Crystals of three elements: densities of states near the Fermi level

For 17 crystals of three elements, we collect here the densities of states near the Fermi level as obtained from revPBE calculations carried out in GPAW. Structural relaxation had been carried out beforehand with r2SCAN, and these structures were used without change. Unlike the other columns, the mean atomic mass is fixed by the formula and needs no calculation.

| crystal | mean atomic mass (u) | DOS within 0.2 eV of the Fermi level (states/eV per atom) |
|---|---|---|
| Si3Sn6C (Cm) | 80.9 | 0.16 |
| Pd6Si2Ge (P-6) | 85.3 | 0.21 |
| Cd2AsI (P-6m2) | 106.7 | 0.22 |
| Cd3SnTe4 (P4/mmm) | 120.8 | 0.26 |
| BaPd2P2 (P4/mmm) | 82.4 | 0.28 |
| AlCu3Ag4 (Pmm2) | 81.1 | 0.29 |
| Zn3SnTe4 (P4/mmm) | 103.2 | 0.30 |
| VWO5 (I4mm) | 45.0 | 0.32 |
| TiSiGe (Fdd2) | 49.5 | 0.37 |
| InAuSn3 (Cc) | 133.6 | 0.38 |
| TaSbS5 (I4mm) | 66.1 | 0.45 |
| Pt2IN (P-4m2) | 132.8 | 0.47 |
| BaPd2Bi2 (P4/mmm) | 153.6 | 0.49 |
| NbW2Mo3 (Cmm2) | 124.7 | 0.49 |
| HfV3C4 (C2/m) | 47.4 | 0.50 |
| Al3AsSe3 (R3m) | 56.1 | 0.53 |
| Nb3Al2Mo3 (Pmm2) | 77.6 | 0.93 |

The density of states near the Fermi level does not follow the mean atomic mass in any recognizable way across these crystals. In terms of density of states near the Fermi level, the table spans from Si3Sn6C, at 0.16 states/eV per atom, up to Nb3Al2Mo3, at 0.93 states/eV per atom.